Crystals of space group Fm-3m that contain zinc: lattice parameter a and density

All the values in the table below come from calculations, not measurements: LDA in VASP 6.6.1 was used to work out the lattice parameter a and density of 6 crystals of space group Fm-3m that contain zinc.

```
crystal   a (Å)  density (g/cm³)
Sr2ZnHO6  7.425              5.5
CaZn3     6.438              5.9
ZnHg3     6.941             13.3
ZnSn3     7.197              7.5
ZnIn3     7.108              7.6
ScZn3     6.181              6.8
```

The largest lattice parameter a in this table is that of Sr2ZnHO6, 7.425 Å, while the smallest is that of ScZn3, 6.181 Å. Knowing the lattice parameter a of a crystal in this table tells us little about its density.